I ran r2SCAN+rVV10 calculations in the unnamed plane-wave code on 9 crystals of two elements, and the table below collects their maximum zone-centre phonon frequency without LO shift and band gap.

```json
[
  {"crystal": "BN (P-6m2)", "max. phonon at Γ, no LO shift (cm⁻¹)": 1375, "band gap (eV)": 4.9},
  {"crystal": "SnS2 (P6_3mc)", "max. phonon at Γ, no LO shift (cm⁻¹)": 362, "band gap (eV)": 1.6},
  {"crystal": "ZrS2 (P6_3mc)", "max. phonon at Γ, no LO shift (cm⁻¹)": 352, "band gap (eV)": 1.3},
  {"crystal": "PtS2 (P6_3mc)", "max. phonon at Γ, no LO shift (cm⁻¹)": 346, "band gap (eV)": 1.1},
  {"crystal": "GeSe (Pnma)", "max. phonon at Γ, no LO shift (cm⁻¹)": 236, "band gap (eV)": 1.0},
  {"crystal": "PbS (rock salt)", "max. phonon at Γ, no LO shift (cm⁻¹)": 61, "band gap (eV)": 0.6},
  {"crystal": "WS2 (P6_3mc)", "max. phonon at Γ, no LO shift (cm⁻¹)": 387, "band gap (eV)": 0.0},
  {"crystal": "VS2 (P6_3mc)", "max. phonon at Γ, no LO shift (cm⁻¹)": 406, "band gap (eV)": 0.0},
  {"crystal": "MoS2 (P6_3mc)", "max. phonon at Γ, no LO shift (cm⁻¹)": 408, "band gap (eV)": 0.0}
]
```

Sorting by band gap does not bring the maximum zone-centre phonon frequency without LO shift into any recognisable order.